**Density of states near the Fermi level, density and volume per atom of crystals that contain silicon**

The table lists 16 crystals that contain silicon with their density of states near the Fermi level, density and volume per atom. All values were calculated with LAK in VASP.

```
crystal      structure  DOS within 0.2 eV of the Fermi level (states/eV per atom)  density (g/cm³)  volume per atom (Å³)
HfTaSi2           Pmmm                                                       0.45             10.3                  16.8
TaSiGe            F222                                                       0.23              9.9                  15.8
TiPtSiGe        Pmc2_1                                                       0.49              8.7                  16.5
TaVSi2            Pmmm                                                       0.52              8.2                  14.5
LuFe2Si2        I4/mmm                                                       0.81              7.9                  14.5
NbNiSi    half-Heusler                                                       0.87              6.4                  15.6
Ni3Si2           P-6m2                                                       0.44              6.3                  12.2
MoSi2           I4/mmm                                                       0.06              6.2                  13.5
SiSn         CsCl type                                                       0.49              5.8                  21.2
SrAg2Si2        I4/mmm                                                       0.29              5.6                  21.2
HfSiGe2          P-4m2                                                       0.18              5.6                  26.1
TiSiGe            F222                                                       0.34              5.4                  15.1
VSi2            I4/mmm                                                       0.37              4.7                  12.7
ZrTiSi4           Amm2                                                       0.21              4.4                  15.7
TiSi2             Fddd                                                       0.34              4.1                  14.1
TiSi2         fluorite                                                       1.10              3.2                  17.7
```

TiSi2 (fluorite) has the highest density of states near the Fermi level in the table, at 1.10 states/eV per atom. MoSi2 has the lowest density of states near the Fermi level, at 0.06 states/eV per atom. There is no clear link between density and density of states near the Fermi level in this table. NbNiSi and Ni3Si2 have almost the same density: 6.4 g/cm³ and 6.3 g/cm³. Their density of states near the Fermi level differs clearly, 0.87 states/eV per atom against 0.44 states/eV per atom.